Table of electron affinity, band gap and ionisation energy for films that contain oxygen

For 12 films that contain oxygen, the electron affinity, band gap and ionisation energy were calculated with HISS using the unnamed plane-wave code, and the results are collected below. Crystal structures were taken from earlier HSE06 relaxations.

```
crystal        crystal structure    film  electron affinity (eV)  band gap (eV)  ionisation energy (eV)
GeO2(10-11)               P3_121   6.9 Å                     5.2          4.334                   9.562
Bi2SO2(001)                 Pnnm   5.7 Å                     4.5          1.270                   5.726
Pb3O4(100)                  Pbam  13.6 Å                     4.3          2.693                   6.986
Zn2GaNO2(100)             Cmc2_1  14.4 Å                     3.2          3.591                   6.746
MgSiO3(110)                 Cmcm   7.7 Å                     2.3          5.419                   7.707
Sr2SnO4(110)                Cmce   7.8 Å                     1.7          4.781                   6.524
ZrO2(110)                 P2_1/c   7.3 Å                     1.5          6.185                   7.658
Ba3ZnN2O(110)             P4/mmm   5.7 Å                     1.2          1.637                   2.797
CaWO4(101)                I4_1/a   9.5 Å                     1.1          6.834                   7.912
BeO(101)                P4_2/mnm  11.6 Å                     1.1          8.026                   9.093
CaO2(010)                   C2/c   5.3 Å                     1.1          3.364                   4.422
Sr2TiO4(100)              I4/mmm   7.7 Å                     1.0          4.347                   5.324
```

Crystals with a larger band gap tend to have a higher ionisation energy as well. The trend does not hold for ZrO2(110) and GeO2(10-11), among others: ZrO2(110) has the larger band gap of the two (6.185 eV against 4.334 eV) but a lower ionisation energy (7.658 eV against 9.562 eV). The comparison of Sr2TiO4(100) with Pb3O4(100) also runs against the tendency. Sr2TiO4(100) has a larger band gap, 4.347 eV compared with 2.693 eV, while its ionisation energy, 5.324 eV, is lower than that of Pb3O4(100), 6.986 eV. The largest band gap in the table belongs to BeO(101) (8.026 eV), the smallest band gap to Bi2SO2(001) (1.270 eV).